We now look at 9 crystals of space group C2/m that contain oxygen. Their maximum atomic spin moments, as given below, come from r2SCAN calculations carried out in VASP. The crystal structures used here had been relaxed beforehand with PBE+U. The mean atomic mass follows from the formula and does not depend on the calculations.

```
crystal	max. spin moment of an atom (μB)	mean atomic mass (u)
Ti3VIn2O9	1.0	38
Mn3SiO5	4.6	30
Li3MnNi3O8	2.9	25
K2Mn9O19	3.1	29
CoPbAsO5	2.9	53
CsNaNiO2	1.4	49
Mn2Bi2O7	4.2	58
Rb2Ta4Fe2O13	3.6	58
Na3Fe3TeO8	4.0	33
```

For the maximum atomic spin moment, the two extremes are Mn3SiO5, at 4.6 μB, and Ti3VIn2O9, at 1.0 μB. Knowing the maximum atomic spin moment of a crystal here tells us little about its mean atomic mass. The mean maximum atomic spin moment is 3.7 μB among the 4 crystals that contain manganese and 2.6 μB among the rest.

These calculations are silent on whether the crystals can be made in practice. Several of them may exist only on paper.